# Table of Drude plasma energy and basal-plane phonon-limited resistivity at 300 K for crystals of space group I4/mmm

The following table holds the Drude plasma energy and basal-plane phonon-limited resistivity at 300 K of 8 crystals of space group I4/mmm. The values come from calculations in the unnamed plane-wave code with r2SCAN.

| crystal | Drude plasma energy (eV) | basal-plane phonon-limited resistivity at 300 K (μΩ cm) |
|---|---|---|
| Al3Ru2 | 4.42 | 6.43 |
| Ag3Sn | 7.05 | 9.55 |
| BaRh2As2 | 4.10 | 36.84 |
| VW2 | 6.94 | 4.61 |
| Cu3Sn | 7.72 | 5.45 |
| HfCu2Si2 | 3.21 | 24.12 |
| CaNi2Ge2 | 5.34 | 19.43 |
| VNi3 | 3.91 | 13.92 |

Cu3Sn shows the highest Drude plasma energy in the table, 7.72 eV. The lowest Drude plasma energy, 3.21 eV, belongs to HfCu2Si2. The Drude plasma energy and the basal-plane phonon-limited resistivity at 300 K tend to move in opposite directions: where the Drude plasma energy is higher, the basal-plane phonon-limited resistivity at 300 K is mostly lower. Compared with Al3Ru2, Ag3Sn has a higher Drude plasma energy (7.05 eV against 4.42 eV) but a basal-plane phonon-limited resistivity at 300 K that is higher (9.55 μΩ cm against 6.43 μΩ cm). This pair runs against the tendency.